**Distance to the site's neighbours and change in volume per atom of point defects in crystals that contain germanium**

This table covers 12 point defects in crystals that contain germanium. It gives their distance to the site's neighbours and change in volume per atom, calculated with r2SCAN. The program was VASP.

```
crystal      crystal structure                      defect  mean distance to neighbours (Å)  change in volume (%)
LiGe                  I4_1/amd                    16.7% Si                           2.7635                  -1.4
ThGeSe                  I4/mmm                      25% Cl                           3.0965                  -0.5
Si3Ge                       Cm                    12.5% As                           2.4040                  -0.2
LaPd2Ge2                I4/mmm                      25% Ga                           2.5367                   0.4
Si4Ge3Sn2C3               P3m1                     11.1% N                           1.8385                   0.4
SiGe5C6                   P31m                      20% Al                           2.0082                   0.7
Ge2TeSe                   P3m1  In-doped, cell of 36 atoms                           3.0400                   0.9
Si3Ge4Sn                  Pmm2                      25% As                           2.5724                   1.1
TiTa2Si3Ge3                 C2                    16.7% Hf                           2.7730                   1.1
Si4Ge3Sn5                 P3m1                      20% Sb                           2.7507                   1.5
SiGe               zinc blende                    12.5% Au                           2.4748                   1.7
Ca2Ge2Sn                P4/mbm                    12.5% Sb                           2.6560                   3.0
```

ThGeSe with 25% Cl has the largest distance to the site's neighbours in the table, 3.0965 Å. Si4Ge3Sn2C3 with 11.1% N has the smallest distance to the site's neighbours, 1.8385 Å. In this table the change in volume per atom and the distance to the site's neighbours show no clear relation. The mean distance to the site's neighbours is 2.4031 Å for the 7 crystals that contain silicon, and 2.8185 Å for the rest.